Band gap, density and effective hole mass for a set of crystals of four elements

For this exercise we took 8 crystals of four elements and calculated their band gap, density and effective hole mass with PBEsol, using the unnamed code. The results are in the table. The mean atomic mass depended only on the formula, so it was not part of the calculated results.

| crystal | band gap (eV) | mean atomic mass (u) | density (g/cm³) | hole mass (mₑ) |
|---|---|---|---|---|
| KScHf2O6 (Amm2) | 3.534 | 54 | 6.5 | 1.8 |
| Y3Sc2InN6 (C2/m) | 0.598 | 46 | 5.9 | 0.5 |
| Ba2GaIn3O8 (P3) | 1.620 | 58 | 5.4 | 0.9 |
| BaPIO2 (Cmcm) | 1.801 | 65 | 4.9 | 3.0 |
| Al2In3As2P3 (R3m) | 0.658 | 64 | 4.4 | 0.1 |
| Al2In2SbP3 (Amm2) | 0.548 | 62 | 4.2 | 0.2 |
| AlGaInP3 (C222) | 1.421 | 51 | 3.9 | 0.2 |
| AlInC3N6 (R3c) | 2.356 | 24 | 3.2 | 1.6 |

Next we compared the band gap with the effective hole mass. Crystals with a larger band gap mostly had a larger effective hole mass as well, though not in every case. The trend did not hold for every pair. Al2In3As2P3 had the larger band gap (0.658 eV against 0.548 eV), yet its effective hole mass (0.1 mₑ) was smaller than that of Al2In2SbP3 (0.2 mₑ). The band gap was largest for KScHf2O6 at 3.534 eV and smallest for Al2In2SbP3 at 0.548 eV. The mean band gap was 2.318 eV for the 3 crystals that contain oxygen and 1.116 eV for all the others.